We calculated the formation energy, lattice parameter a and band gap of 11 crystals of space group R3m that contain phosphorus with r2SCAN+D4 in the unnamed plane-wave code. The table gives the values.

| crystal | formation energy (eV/atom) | a (Å) | band gap (eV) |
|---|---|---|---|
| Al4SbAs2P | -0.50 | 4.0502 | 0.717 |
| AgBiPI | -0.14 | 4.0814 | 0.319 |
| Al2Ga3As4P | -0.52 | 3.9665 | 1.448 |
| Al5As2P3 | -0.68 | 3.9171 | 1.693 |
| Cd2PCl | -0.50 | 4.3069 | 0.000 |
| In7As6P | -0.37 | 4.2859 | 0.233 |
| Ga7As6P | -0.45 | 3.9692 | 1.182 |
| In2AsP | -0.37 | 4.2325 | 0.529 |
| In5Sb2P3 | -0.25 | 4.3404 | 0.000 |
| In5SbAsP3 | -0.30 | 4.2782 | 0.000 |
| Ga2In5P7 | -0.38 | 4.0700 | 0.999 |

The highest formation energy in the table was found for AgBiPI (-0.14 eV/atom), the lowest formation energy for Al5As2P3 (-0.68 eV/atom). Crystals with a larger band gap mostly had a lower formation energy.

The tendency did not hold for In2AsP and Cd2PCl. Although the band gap of In2AsP was larger (0.529 eV, compared with 0.000 eV), its formation energy came out higher (-0.37 eV/atom, compared with -0.50 eV/atom). A mean formation energy of -0.57 eV/atom was found for the 3 crystals that contain aluminium, and one of -0.34 eV/atom for all others.